The table below lists the density and effective electron mass of 13 crystals of two elements, calculated with rSCAN in GPAW.

| crystal | density (g/cm³) | electron mass (mₑ) |
|---|---|---|
| CrSi2 (P6_422) | 5.1 | 0.894 |
| MgS2 (Pa-3) | 2.6 | 0.768 |
| MgSe2 (Pa-3) | 4.5 | 0.666 |
| KH (rock salt) | 1.5 | 0.521 |
| MgTe2 (Pa-3) | 5.2 | 0.519 |
| RbF (rock salt) | 3.9 | 0.474 |
| LiCl (rock salt) | 2.1 | 0.471 |
| Li3P (Fm-3m) | 1.6 | 0.426 |
| AlN (rock salt) | 4.1 | 0.394 |
| BaTe (rock salt) | 5.0 | 0.371 |
| RbI (rock salt) | 3.5 | 0.344 |
| Rb2Te (antifluorite) | 3.2 | 0.310 |
| K2Te (antifluorite) | 2.5 | 0.309 |

Of all entries, CrSi2 has the largest effective electron mass at 0.894 mₑ, while K2Te has the smallest at 0.309 mₑ. There is no evident trend linking density to effective electron mass in the data below. For KH and MgTe2, effective electron mass is almost identical at 0.521 mₑ and 0.519 mₑ, whereas density differs clearly, at 1.5 g/cm³ and 5.2 g/cm³.